# Crystals that contain nickel: mean nearest-neighbour distance, maximum atomic spin moment and formation energy

The table lists the mean nearest-neighbour distance, maximum atomic spin moment and formation energy of 16 crystals that contain nickel, which we calculate with PBEsol in VASP. The formula alone fixes the mean atomic mass, so the calculations do not affect it.

| crystal | structure | mean atomic mass (u) | mean nearest-neighbour distance (Å) | max. spin moment of an atom (μB) | formation energy (eV/atom) |
|---|---|---|---|---|---|
| AlFeNiRh | Pmmm | 61.1 | 2.5302 | 2.82 | −0.385 |
| Fe2Ni4PdPt | Amm2 | 81.0 | 2.4804 | 2.96 | −0.085 |
| MnNi6Pd | P4/mmm | 64.2 | 2.4785 | 3.03 | −0.013 |
| CoNi2Cu2Rh | P3m1 | 67.7 | 2.4741 | 1.64 | 0.085 |
| Fe2CoNi | Cmmm | 57.3 | 2.4729 | 2.47 | 0.007 |
| CoNi2Cu2Pt | P3m1 | 83.1 | 2.4713 | 1.67 | 0.056 |
| Mn2CoNi4Pd | Pmmm | 63.8 | 2.4707 | 3.02 | −0.045 |
| MnFeNi2 | Cmmm | 57.0 | 2.4706 | 2.80 | −0.034 |
| FeNi2Re | Pmmm | 89.9 | 2.4643 | 2.18 | 0.049 |
| Fe3CoNi3 | Imm2 | 57.5 | 2.4570 | 2.53 | 0.010 |
| Ni3Au | Pmmm | 93.3 | 2.4558 | 0.59 | 0.085 |
| Co2Ni3 | Immm | 58.8 | 2.4289 | 1.63 | 0.001 |
| Fe3CoNi | Fmm2 | 57.0 | 2.4107 | 2.55 | 0.019 |
| Co2Ni2SiGe | P3m1 | 56.0 | 2.3156 | 0.11 | −0.390 |
| FeNiAs | P-62m | 63.2 | 2.3127 | 1.53 | −0.193 |
| Ti2ZnNiO6 | R3 | 31.6 | 1.9029 | 1.49 | −2.326 |

Where the mean nearest-neighbour distance is larger, the maximum atomic spin moment is usually larger too. One exception involves CoNi2Cu2Rh and Fe3CoNi. The mean nearest-neighbour distance of CoNi2Cu2Rh is larger (2.4741 Å against 2.4107 Å), but its maximum atomic spin moment is smaller (1.64 μB against 2.55 μB).